Computed values of change in volume per atom, distance to the site's neighbours and substitution energy for point defects in crystals that contain selenium

Calculations with r2SCAN+rVV10 in the unnamed plane-wave code were carried out for 11 point defects in crystals that contain selenium, and the resulting change in volume per atom, distance to the site's neighbours and substitution energy are tabulated below.

\begin{tabular}{lrrrrr}
\hline
crystal & crystal structure & defect & change in volume (\%) & mean distance to neighbours (Å) & substitution energy (eV) \\
\hline
SrAgBiSe3 & P2\_1/m & Hf-doped, cell of 24 atoms & -2.724 & 2.734 & -2.034 \\
Ta2MoTe2Se4 & P3m1 & Cl-doped, cell of 36 atoms & -2.352 & 2.470 & -0.786 \\
NbW3Se8 & P-6m2 & S-doped, cell of 36 atoms & -0.484 & 2.416 & -0.503 \\
PtSe2 & CdI2 type & Ta-doped, cell of 54 atoms & 2.082 & 2.608 & -0.364 \\
Bi3SbTe5Se & Cm & Pb-doped, cell of 40 atoms & -0.012 & 3.184 & -0.296 \\
WMo3Te6Se2 & P3m1 & V-doped, cell of 36 atoms & -0.530 & 2.589 & -0.202 \\
Bi2SeO2 & I4/mmm & Mo-doped, cell of 25 atoms & -0.383 & 2.125 & 0.827 \\
V2Se & P4/nmm & I-doped, cell of 24 atoms & 3.821 & 2.813 & 1.551 \\
Zn4SeS3 & R3m & Cu-doped, cell of 32 atoms & -0.708 & 2.300 & 1.893 \\
Hf2Te3Se & P3m1 & Bi-doped, cell of 24 atoms & -0.414 & 3.164 & 1.908 \\
InSe & P6\_3/mmc & C-doped, cell of 32 atoms & -2.814 & 2.146 & 5.488 \\
\hline
\end{tabular}

- If the crystals are sorted by substitution energy, the values of distance to the site's neighbours show no recognisable trend.
- The crystals Cu-doped Zn4SeS3 and Bi-doped Hf2Te3Se have nearly the same substitution energy (1.893 eV and 1.908 eV), yet their values of distance to the site's neighbours differ clearly: 2.300 Å against 3.164 Å.
- The substitution energy ranges from -2.034 eV for Hf-doped SrAgBiSe3 to 5.488 eV for C-doped InSe.

The defects considered carry no charge, and the atoms added or removed are exchanged with the pure elements.